The table lists density, formation energy and mean nearest-neighbour distance for 18 crystals that contain gallium. All values were calculated with PET-OMat-S+D3(BJ) in UPET 0.3.1.

| crystal | structure | density (g/cm³) | formation energy (eV/atom) | mean nearest-neighbour distance (Å) |
|---|---|---|---|---|
| Sc2Al2GaSb5 | Cc | 4.39 | −0.14 | 2.6932 |
| Al4GaSb5 | R3m | 4.49 | −0.06 | 2.6612 |
| AlGaRu | Fdd2 | 7.96 | −0.56 | 2.5659 |
| GaInSbAs | R3m | 5.52 | −0.14 | 2.5560 |
| AlGaIn2As4 | P-42m | 5.08 | −0.24 | 2.5151 |
| Ga3In2As5 | R3m | 5.36 | −0.21 | 2.4960 |
| Al5GaSb2As4 | P1 | 4.18 | −0.26 | 2.4877 |
| Ga4TeSe2S | R3m | 4.97 | −0.50 | 2.4702 |
| ZnGa4CdSe8 | C2 | 5.24 | −0.60 | 2.4497 |
| AlGaIn2AsP3 | Amm2 | 4.38 | −0.29 | 2.4311 |
| Al4GaIn3As2P6 | Pm | 3.92 | −0.35 | 2.4183 |
| Ga2SeS | P6_3mc | 4.51 | −0.63 | 2.4119 |
| Ga2SeS | P3m1 | 4.53 | −0.63 | 2.4113 |
| Ga5AsP4 | I-4 | 4.40 | −0.38 | 2.3663 |
| GaS | P6_3/mmc | 3.94 | −0.72 | 2.3444 |
| ScAl2Ga2N5 | P-1 | 5.46 | −1.02 | 2.0418 |
| YScGa2N4 | I-4 | 5.01 | −1.06 | 2.0274 |
| AlGa2N3 | R3 | 5.18 | −0.93 | 1.9152 |

The formation energy follows the mean nearest-neighbour distance in most cases. A larger mean nearest-neighbour distance tends to mean a higher formation energy. An example that breaks the trend is AlGaRu, whose mean nearest-neighbour distance of 2.5659 Å is larger than the 2.4877 Å of Al5GaSb2As4, but whose formation energy of −0.56 eV/atom is lower than the −0.26 eV/atom of Al5GaSb2As4. For mean nearest-neighbour distance, the top value is 2.6932 Å, for Sc2Al2GaSb5. The bottom value is 1.9152 Å, for AlGa2N3. Compare AlGaRu with GaInSbAs. Mean nearest-neighbour distance: 2.5659 Å and 2.5560 Å, nearly the same. Formation energy: −0.56 eV/atom and −0.14 eV/atom, clearly different.